### A table of band gaps for crystals that contain lead

Using GPAW 26.7.0 at the r2SCAN level, the band gaps were worked out for 11 crystals that contain lead, as the table shows. The atomic positions and cells came from an earlier relaxation with PBE. The average atomic mass came from the formula alone, not from the calculations.

| crystal | structure | mean atomic mass (u) | band gap (eV) |
|---|---|---|---|
| Mg4SnPbO8 | F-43m | 39 | 1.44 |
| TiAl2PbO6 | P-3m1 | 41 | 0.00 |
| HfMoPbO6 | F-43m | 64 | 1.63 |
| Li2Pb | cubic Laves | 74 | 0.00 |
| BePbAs2 | R3m | 92 | 0.00 |
| Na2Pb2I3Cl3 | P-4m2 | 95 | 2.34 |
| Ge2PbSe3 | P-3m1 | 98 | 0.23 |
| Pb5Se4S | Immm | 138 | 0.68 |
| GeSnPb2 | P3m1 | 151 | 0.00 |
| PbTe | P6_3/mmc | 167 | 1.37 |
| LaIrPb3 | I4mm | 191 | 0.00 |

Across these crystals, the mean atomic mass and the band gap appeared to vary independently. These results did not reveal which crystals could be made in practice. Some of them existed only on paper.